This section collects density and volume per atom for 15 crystals that contain nitrogen. The values are results of PW91 calculations carried out with VASP 6.6.1.

```
crystal     structure  density (g/cm³)  volume per atom (Å³)
Sn3N4           I-43d             6.40                15.287
YAl2InN4        P-42m             4.78                13.621
GeSn5N8         F-43m             7.06                13.083
ScAl2InN4       P-42m             4.38                12.797
Al2GaInN4       P-42m             5.04                12.132
TaNbCN            P-6            10.32                12.068
HfTa2N3           P-6            13.44                11.994
ZnGeN2         Pmc2_1             5.89                11.710
HfMoCN           P3m1            11.06                11.274
TaN         rock salt            14.93                10.842
HfTiN2         P4/mmm             9.79                10.785
Sc2Al2InN5       C2/m             5.14                10.627
Al2InBN4        P-42m             4.68                10.446
NbAlW3N5         P3m1            11.96                10.294
Si3N4           I-43d             3.41                 9.749
```

No clear connection between the density and the volume per atom can be seen in these data. Density is the mean atomic mass divided by the volume per atom. With the mass in u and the volume in Å³, multiplying the ratio by 1.6605 gives the density in g/cm³. Among these crystals, Sn3N4 has the largest volume per atom (15.287 Å³), while Si3N4 has the smallest (9.749 Å³).